None of the values below were measured. The formation energy, shear modulus and transverse speed of sound of these 10 crystals that contain aluminium were calculated with PET-OMat-S in UPET 0.3.1.

\begin{tabular}{lrrr}
\hline
crystal & formation energy (eV/atom) & shear modulus (GPa) & transverse speed of sound (km/s) \\
\hline
TiAl4CoNi2 (Pm) & -0.310 & 35 & 2.684 \\
Al6Sb2AsP3 (C2) & -0.393 & 37 & 3.337 \\
Al2Cu (antifluorite) & -0.186 & 42 & 3.228 \\
Ti3Ta3Al2 (R32) & -0.179 & 45 & 2.234 \\
TiAlRu6 (Pmm2) & -0.161 & 53 & 2.293 \\
AlGaAsN (I2\_12\_12\_1) & -0.496 & 62 & 3.629 \\
AlGa3Co4 (Im-3m) & -0.354 & 68 & 2.865 \\
Al2NiRu (Heusler) & -0.679 & 84 & 3.477 \\
ScAl2Ga3N6 (P31m) & -1.010 & 92 & 4.480 \\
Sc3AlN4 (Pmmm) & -1.712 & 149 & 5.983 \\
\hline
\end{tabular}

By and large, the higher the formation energy, the lower the transverse speed of sound. Al2Cu and TiAl4CoNi2 go against this tendency. Al2Cu has the higher formation energy (−0.186 eV/atom against −0.310 eV/atom), yet its transverse speed of sound is higher than that of TiAl4CoNi2: 3.228 km/s compared with 2.684 km/s.